### Crystals that contain phosphorus and their band gap and effective hole mass

Here we collect the band gap and effective hole mass of 18 crystals that contain phosphorus. The values come from calculations with LDA, run in SIESTA 5.4.2. Before these calculations, the structures were relaxed with a different method, PBE. The formula alone gives the mean atomic mass. No calculation is needed for it.

```
crystal         structure  band gap (eV)  hole mass (mₑ)  mean atomic mass (u)
AlIn5P6                Pm           0.72            0.14                 65.58
Al5As2P3              R3m           1.22            0.33                 37.77
Mg3PN                Pnma           1.56            0.28                 23.58
AlGaSbP               R3m           0.30            0.12                 62.36
Al5AsP4               I-4           1.45            0.31                 33.37
Li2Zn2AsP             R3m           0.87            0.15                 41.76
Al5GaIn6As2P10         P1           1.04            0.20                 56.38
Li5TiP3              C2/c           0.58            0.95                 19.50
AlInAsP               R3m           1.01            0.16                 61.92
Ca4AsPI2             C2/m           1.61            0.62                 65.00
GaIn2P3            Cmc2_1           0.66            0.14                 65.38
AlGa5P6                Pm           1.48            0.21                 46.79
Ga5InP6                Cm           1.04            0.18                 54.11
Al2GaAs2P            Imm2           1.41            0.20                 50.75
AlGa7As5P3             Cm           0.67            0.10                 61.41
Ga3As2P              P3m1           0.39            0.08                 65.00
Al2GaInAs2P2         P3m1           0.69            0.27                 56.29
Al2GaP2N             Imm2           0.39            0.52                 33.27
```

Crystals with a higher mean atomic mass mostly have a smaller effective hole mass. Ca4AsPI2 and Li2Zn2AsP go against this trend. Ca4AsPI2 has the higher mean atomic mass of the two, 65.00 u against 41.76 u. Yet its effective hole mass is larger: 0.62 mₑ against 0.15 mₑ. Of all crystals here, Li5TiP3 has the largest effective hole mass, with 0.95 mₑ. At the other end is Ga3As2P, with 0.08 mₑ. Compare AlIn5P6 and Ca4AsPI2. Their mean atomic mass is almost equal, at 65.58 u and 65.00 u. Their effective hole mass differs, at 0.14 mₑ and 0.62 mₑ.

Not all of these crystals may be possible to make. The calculations do not settle this, and some exist only on paper.